### Summary of band gap, density and volume per atom across crystals with the rock-salt structure

Below are 10 crystals with the rock-salt structure with their band gap, density and volume per atom. All values were calculated with LDA in the unnamed code.

| crystal | band gap (eV) | density (g/cm³) | volume per atom (Å³) |
|---|---|---|---|
| NaF | 6.5 | 3.06 | 11.41 |
| KF | 6.4 | 2.80 | 17.20 |
| KI | 3.9 | 3.47 | 39.71 |
| CsI | 3.8 | 4.16 | 51.88 |
| NaI | 3.6 | 4.05 | 30.70 |
| BaO | 1.7 | 6.35 | 20.05 |
| CdO | 0.0 | 8.57 | 12.44 |
| NiH | 0.0 | 8.26 | 6.00 |
| InSb | 0.0 | 7.35 | 26.74 |
| TiH | 0.0 | 4.70 | 8.64 |

The density is highest for CdO, at 8.57 g/cm³, and lowest for KF, at 2.80 g/cm³. In most cases a larger band gap goes with a lower density, although there are exceptions. NaF has a larger band gap than KF (6.5 eV against 6.4 eV), but its density, 3.06 g/cm³, is higher than that of KF, 2.80 g/cm³. The mean density is 3.89 g/cm³ for the 3 crystals that contain iodine and 5.87 g/cm³ for all the others. Bear in mind that LDA generally gives band gaps smaller than those measured.